**Mean nearest-neighbour distance and density of states near the Fermi level for crystals of two elements, as calculated**

Here we collect 13 crystals of two elements together with their mean nearest-neighbour distance and density of states near the Fermi level. Every value was calculated with HSE12s, using VASP 6.6.1.

```
crystal               mean nearest-neighbour distance (Å)  DOS within 0.2 eV of the Fermi level (states/eV per atom)
TiSi (CsCl type)                                     2.67                                                       0.98
TiSi2 (I4/mmm)                                       2.60                                                       0.51
TiP (rock salt)                                      2.46                                                       0.48
Al2Co (antifluorite)                                 2.41                                                       0.47
GaP (rock salt)                                      2.55                                                       0.44
HfBe2 (P6/mmm)                                       2.35                                                       0.41
Al2Ir (antifluorite)                                 2.53                                                       0.37
Al2Ru (antifluorite)                                 2.50                                                       0.34
Al2Pt (antifluorite)                                 2.55                                                       0.33
NbSi2 (I4/mmm)                                       2.66                                                       0.24
CoSi (CsCl type)                                     2.39                                                       0.12
ScP (rock salt)                                      2.66                                                       0.08
WSi2 (I4/mmm)                                        2.57                                                       0.05
```

The density of states near the Fermi level is highest for TiSi, at 0.98 states/eV per atom, and lowest for WSi2, at 0.05 states/eV per atom. For these crystals, the density of states near the Fermi level does not rise or fall in any regular way with the mean nearest-neighbour distance.